Calculated with SevenNet-l3i5 in SevenNet 0.13.0, the volume per atom and density of 12 crystals of space group Pmmm are collected in the table below. Mean atomic mass in the table comes from the chemical formula, not from the calculations.

```
crystal	volume per atom (Å³)	mean atomic mass (u)	density (g/cm³)
Si3GeO8	8.4	23.74	4.7
SrCaTiRuO6	12.1	37.26	5.1
Nb3VO8	12.0	38.14	5.3
TiAl4CoNi2	12.8	41.51	5.4
Ti3TaSi4	15.1	54.61	6.0
Cd3SeC	22.4	85.64	6.3
NiPtS2	17.5	79.47	7.6
ZrHfTi2N4	10.9	52.68	8.0
HfSn3O8	11.2	55.22	8.2
Ta3NbC4	11.3	85.47	12.6
FeNiPdPt	13.7	104.01	12.6
InFe3CoIr3	13.9	114.74	13.7
```

By and large, mean atomic mass increases along with density across these crystals. One exception: HfSn3O8 has the higher density (8.2 g/cm³ against 6.3 g/cm³ for Cd3SeC), yet its mean atomic mass (55.22 u) is lower than that of Cd3SeC (85.64 u).

Volume per atom explains the result: 22.4 Å³ for Cd3SeC against 11.2 Å³ for HfSn3O8. This more than offsets the heavier atoms of Cd3SeC and makes it the less dense crystal. Splitting the table, the 4 crystals that contain oxygen average 5.8 g/cm³ in density, while the remaining ones average 9.0 g/cm³. Density ranges from 4.7 g/cm³ for Si3GeO8 up to 13.7 g/cm³ for InFe3CoIr3. Not all of these crystals are known to be makeable. Calculations of this kind do not settle the question, and some exist only on paper.